### The degree of spin polarisation near the Fermi level, maximum atomic spin moment and density of states near the Fermi level of crystals that contain vanadium

Each row of the table is one of 12 crystals that contain vanadium. The degree of spin polarisation near the Fermi level, maximum atomic spin moment and density of states near the Fermi level are given for each. The calculations used LAK and were run in VASP. Before these calculations, each structure was relaxed with PBE+D3(BJ).

| crystal | degree of spin polarisation (%) | max. spin moment of an atom (μB) | DOS within 0.2 eV of the Fermi level (states/eV per atom) |
|---|---|---|---|
| VWSe4 (P-6m2) | 43.4 | 1.10 | 0.09 |
| VMoS4 (P-6m2) | 53.7 | 0.99 | 0.12 |
| VMo2Se3S3 (P3m1) | 57.3 | 0.97 | 0.12 |
| TiVS4 (P-3m1) | 56.0 | 1.15 | 0.20 |
| VSbAs2Br2 (P-6m2) | 43.2 | 0.90 | 0.34 |
| TaVS4 (P-6m2) | 8.3 | 1.04 | 0.37 |
| VPtS4 (P2/m) | 66.5 | 1.30 | 0.40 |
| ScVTe2Se2 (P-6m2) | 35.2 | 1.40 | 0.42 |
| VBiSe4 (P-6m2) | 21.7 | 1.28 | 0.42 |
| VPtSe4 (P2/m) | 48.8 | 1.58 | 0.46 |
| VBi2SbI2 (P-6m2) | 24.8 | 2.51 | 0.49 |
| VSbAs2I2 (P-6m2) | 34.6 | 1.21 | 0.51 |

Start with the extremes. VBi2SbI2 has the largest maximum atomic spin moment in the table, at 2.51 μB. VSbAs2Br2 has the smallest, at 0.90 μB. There is a trend here. As the density of states near the Fermi level goes up, the maximum atomic spin moment tends to go up too. Expect some exceptions. Here is a case that breaks the rule. VSbAs2Br2 has a density of states near the Fermi level of 0.34 states/eV per atom, VWSe4 one of 0.09 states/eV per atom. So the density of states near the Fermi level is higher for VSbAs2Br2. Its maximum atomic spin moment is 0.90 μB, though, and that is smaller than 1.10 μB for VWSe4.

Some of these crystals exist only on paper. Calculations like these do not settle whether they can be made.